Comparing films with (010) faces by band gap, ionisation energy, surface energy and electron affinity

The following table holds results for 14 films with (010) faces, namely their band gap, ionisation energy, surface energy and electron affinity. These were computed with r2SCAN in VASP.

```
crystal         crystal structure    film  band gap (eV)  ionisation energy (eV)  surface energy (J/m²)  electron affinity (eV)
Pb3Se2S(010)                 Immm  12.1 Å            1.5                     4.6                   0.19                    3.15
HfTiS4(010)                    Pc   6.2 Å            1.5                     6.9                   0.25                    5.38
CdBiS2Br(010)                C2/m   8.0 Å            2.3                     6.4                   0.34                    4.11
Ag2SO4(010)                  Fddd  11.3 Å            1.7                     6.4                   0.38                    4.68
Ga2InAs3(010)              Cmc2_1   3.5 Å            2.0                     5.4                   0.47                    3.43
GaIn2Sb3(010)                Imm2  20.3 Å            0.5                     4.6                   0.48                    4.16
Ba3P4(010)                   Fdd2  18.3 Å            0.6                     2.9                   0.52                    2.25
AlIn2SbP2(010)               Imm2   4.3 Å            1.2                     4.7                   0.54                    3.42
GaIn2P3(010)                 Imm2   6.1 Å            0.9                     5.2                   0.83                    4.32
AlGa4InN6(010)                 Cm  14.7 Å            2.1                     6.2                   1.85                    4.11
InAlN2(010)                Pna2_1  16.6 Å            1.7                     5.7                   1.96                    3.98
MgZnO2(010)                  C2/m   7.5 Å            1.3                     4.9                   2.10                    3.59
GaAlN2(010)                    Cm   7.9 Å            2.6                     5.9                   2.25                    3.27
ScAl5N6(010)                 C2/m  13.2 Å            1.3                     4.8                   3.71                    3.54
```

- Across most of the table, the crystals with a larger band gap are also the ones with a higher ionisation energy.
- One exception is Pb3Se2S(010) compared with GaIn2P3(010): its band gap is larger, 1.5 eV against 0.9 eV, but its ionisation energy of 4.6 eV is lower than the 5.2 eV of GaIn2P3(010).
- The comparison of GaAlN2(010) with HfTiS4(010) gives a further exception. Although GaAlN2(010) reaches a larger band gap of 2.6 eV, compared with 1.5 eV for HfTiS4(010), its ionisation energy (5.9 eV) is lower than that of HfTiS4(010) (6.9 eV).
- Taken together, the 3 crystals in the table that contain phosphorus have a mean ionisation energy of 4.3 eV. For the other crystals, the mean is 5.6 eV.
- At 6.9 eV, the ionisation energy of HfTiS4(010) is the highest in this set, while Ba3P4(010) has the lowest ionisation energy, 2.9 eV.